This entry collects 6 films that contain sulfur. For each one, the electron affinity, ionisation energy and band gap were calculated with vdW-DF-cx, and the runs were done in SIESTA 5.4.2. The crystal structures were relaxed beforehand with r2SCAN, a different method from the one used for the values here.

| crystal | crystal structure | film | electron affinity (eV) | ionisation energy (eV) | band gap (eV) |
|---|---|---|---|---|---|
| BaLi2GeS4(100) | I-42m | 16.7 Å | 3.8 | 6.0 | 2.178 |
| CuAgS(010) | Cmcm | 10.1 Å | 4.5 | 5.1 | 0.515 |
| MgZnSeS(11-20) | R3m | 6.0 Å | 3.1 | 5.9 | 2.808 |
| ZnCd2SeS2(100) | I-4m2 | 8.1 Å | 4.1 | 5.8 | 1.716 |
| ReMoTe2S2(110) | Imm2 | 10.0 Å | 4.4 | 4.7 | 0.217 |
| NaLuSeS(110) | I4_1md | 11.9 Å | 2.7 | 4.8 | 2.072 |

Of all entries, CuAgS(010) has the largest electron affinity (4.5 eV) and NaLuSeS(110) has the smallest electron affinity (2.7 eV). The electron affinity mostly runs against the band gap. Crystals whose band gap is larger generally show a smaller electron affinity. The trend does not hold for BaLi2GeS4(100) compared with NaLuSeS(110). Although BaLi2GeS4(100) has the larger band gap, 2.178 eV against 2.072 eV, its electron affinity of 3.8 eV is larger than the 2.7 eV of NaLuSeS(110).